Computed values for crystals of space group Amm2 that contain oxygen: volume per atom and static permittivity

For 8 crystals of space group Amm2 that contain oxygen I ran PBE calculations in VASP 6.6.1. The table shows the resulting volume per atom and static permittivity.

| crystal | volume per atom (Å³) | static relative permittivity |
|---|---|---|
| SrCaTi2O6 | 12.017 | 65.27 |
| Sr2HfTiO6 | 13.422 | 62.23 |
| Sr2TiPbO6 | 14.467 | 48.31 |
| NbInPb2O6 | 15.124 | 30.78 |
| Sr2Bi2BrClO4 | 21.578 | 18.58 |
| NaLiMg2V2O8 | 11.736 | 12.20 |
| CsNbO3 | 19.339 | 7.77 |
| Li8SiGeO8 | 9.542 | 7.38 |

The volume per atom tells you little about the static permittivity in this table. I don't see a consistent pattern. Of all the entries, Sr2Bi2BrClO4 comes out with the largest volume per atom (21.578 Å³), while the smallest volume per atom belongs to Li8SiGeO8 (9.542 Å³).